Computed density of states near the Fermi level and work function for a set of films with (001) faces

All entries in the table below, the density of states near the Fermi level and work function of 18 films with (001) faces, are results of calculations with r2SCAN+rVV10 performed in VASP. The geometries used here come from an earlier relaxation with PBE.

<table>
<tr><th>crystal</th><th>crystal structure</th><th>film</th><th>DOS within 0.2 eV of the Fermi level (states/eV per atom)</th><th>work function (eV)</th></tr>
<tr><td>V2Cl(001)</td><td>C222</td><td>5.7 Å</td><td>2.220</td><td>4.70</td></tr>
<tr><td>VPt2(001)</td><td>Immm</td><td>4.2 Å</td><td>1.656</td><td>5.59</td></tr>
<tr><td>Fe4Co(001)</td><td>I4/mmm</td><td>14.3 Å</td><td>0.717</td><td>3.80</td></tr>
<tr><td>Nb3Mo4(001)</td><td>C2/m</td><td>21.3 Å</td><td>0.687</td><td>3.70</td></tr>
<tr><td>Fe(001)</td><td>bcc</td><td>21.2 Å</td><td>0.679</td><td>3.84</td></tr>
<tr><td>TiVSi4(001)</td><td>P2/c</td><td>4.1 Å</td><td>0.638</td><td>3.90</td></tr>
<tr><td>CaAg(001)</td><td>Cmcm</td><td>9.4 Å</td><td>0.540</td><td>3.22</td></tr>
<tr><td>NiCu4(001)</td><td>C2/m</td><td>5.4 Å</td><td>0.513</td><td>4.53</td></tr>
<tr><td>YS(001)</td><td>rock salt</td><td>11.1 Å</td><td>0.495</td><td>2.38</td></tr>
<tr><td>RhRuO4(001)</td><td>P2_1/c</td><td>7.7 Å</td><td>0.491</td><td>5.61</td></tr>
<tr><td>NiSb2(001)</td><td>Pnnm</td><td>9.7 Å</td><td>0.490</td><td>4.76</td></tr>
<tr><td>Zr2TiN3(001)</td><td>I4/mmm</td><td>6.8 Å</td><td>0.422</td><td>2.06</td></tr>
<tr><td>Zr2HfCN2(001)</td><td>Immm</td><td>9.8 Å</td><td>0.378</td><td>2.48</td></tr>
<tr><td>MgPb(001)</td><td>C2/m</td><td>16.1 Å</td><td>0.366</td><td>4.07</td></tr>
<tr><td>Al2Cu(001)</td><td>C2/m</td><td>9.0 Å</td><td>0.325</td><td>4.22</td></tr>
<tr><td>NiB(001)</td><td>Cmcm</td><td>10.4 Å</td><td>0.287</td><td>5.30</td></tr>
<tr><td>AlPt(001)</td><td>P2_13</td><td>9.8 Å</td><td>0.280</td><td>4.60</td></tr>
<tr><td>YBi(001)</td><td>rock salt</td><td>15.8 Å</td><td>0.088</td><td>4.04</td></tr>
</table>

No clear connection between the density of states near the Fermi level and the work function emerges from these data. Although YS(001) and NiSb2(001) share nearly the same density of states near the Fermi level (0.495 states/eV per atom versus 0.490 states/eV per atom), they differ clearly in work function, at 2.38 eV and 4.76 eV.